**Crystals of four elements: heat capacity at 300 K and Young's modulus**

I ran 9 crystals of four elements through Quantum ESPRESSO at the PBEsol level. The table gives their heat capacity at 300 K and Young's modulus.

```
crystal    structure  isobaric heat capacity at 300 K (J/(K·mol of atoms))  Young's modulus (GPa)
CdHgSeS         P3m1                                                    24                     41
ZnHgTeSe        Pmm2                                                    24                     49
ZnCdTeSe        Pmm2                                                    24                     51
MgAgPdSn       F-43m                                                    25                     74
BaAlSiH         P3m1                                                    19                     99
CaAlSiH         P3m1                                                    19                     99
SrAlSiH         P3m1                                                    18                    103
Hf2SiGeS2      P-4m2                                                    23                    235
ZrHfSi2O8      I-4m2                                                    17                    274
```

The heat capacity at 300 K ranges from 17 J/(K·mol of atoms) for ZrHfSi2O8 to 25 J/(K·mol of atoms) for MgAgPdSn. If you sort by heat capacity at 300 K, the Young's modulus mostly drops as you go. A higher heat capacity at 300 K tends to mean a lower Young's modulus. MgAgPdSn and CdHgSeS go against this. MgAgPdSn has the higher heat capacity at 300 K of the two (25 J/(K·mol of atoms) against 24 J/(K·mol of atoms)), but its Young's modulus is higher: 74 GPa against 41 GPa. I split the table. The 5 crystals that contain silicon average 19 J/(K·mol of atoms) in heat capacity at 300 K. The remaining ones average 24 J/(K·mol of atoms). The heat capacity at 300 K shows no steady trend in the series CaAlSiH 19 J/(K·mol of atoms), SrAlSiH 18 J/(K·mol of atoms), BaAlSiH 19 J/(K·mol of atoms), where only one element changes down a group.